Computed maximum zone-centre phonon frequency without LO shift, elastic constant C11 and lattice parameter a of crystals of space group Fm-3m that contain fluorine

The values below were calculated, not measured. They cover maximum zone-centre phonon frequency without LO shift, elastic constant C11 and lattice parameter a for 13 crystals of space group Fm-3m that contain fluorine and were obtained with PET-OMat-S in UPET. Mean atomic masses were taken from the formulas and were not a result of the calculations.

| crystal | max. phonon at Γ, no LO shift (cm⁻¹) | C11 (GPa) | mean atomic mass (u) | a (Å) |
|---|---|---|---|---|
| Cs2TlNiF6 | 361.80 | 86.4 | 64.29 | 9.013 |
| ZrTaF6 | 463.67 | 217.0 | 48.27 | 8.403 |
| VWCl2F6 | 722.46 | 26.5 | 41.97 | 8.464 |
| K2NaWF6 | 528.59 | 82.0 | 39.90 | 8.732 |
| BaMnF6 | 578.30 | 106.4 | 38.28 | 8.882 |
| CoSnF6 | 605.77 | 177.7 | 36.45 | 8.086 |
| K2CoAgF6 | 513.27 | 84.7 | 35.90 | 8.504 |
| VMoCl2F6 | 479.58 | 170.1 | 33.18 | 8.282 |
| ZrNiF6 | 655.89 | 195.3 | 32.99 | 8.079 |
| SrMnF6 | 595.07 | 127.8 | 32.07 | 8.521 |
| VCrCl2F6 | 483.75 | 135.3 | 28.78 | 8.091 |
| CaMnF6 | 607.92 | 153.9 | 26.13 | 8.206 |
| MgMnF6 | 637.90 | 183.4 | 24.15 | 7.676 |

In most pairs of crystals, the one with the higher elastic constant C11 had the smaller lattice parameter a. Against this tendency, BaMnF6 had a higher elastic constant C11 than VWCl2F6 (106.4 GPa and 26.5 GPa) but a larger lattice parameter a (8.882 Å and 8.464 Å).

A further case was recorded for ZrTaF6 and CoSnF6. Of the two, ZrTaF6 had the higher elastic constant C11, at 217.0 GPa against 177.7 GPa. Its lattice parameter a, however, was larger: 8.403 Å for ZrTaF6 against 8.086 Å for CoSnF6. The series MgMnF6 183.4 GPa, CaMnF6 153.9 GPa, SrMnF6 127.8 GPa, BaMnF6 106.4 GPa replaced one element by the next in its group, and each step lowered the elastic constant C11.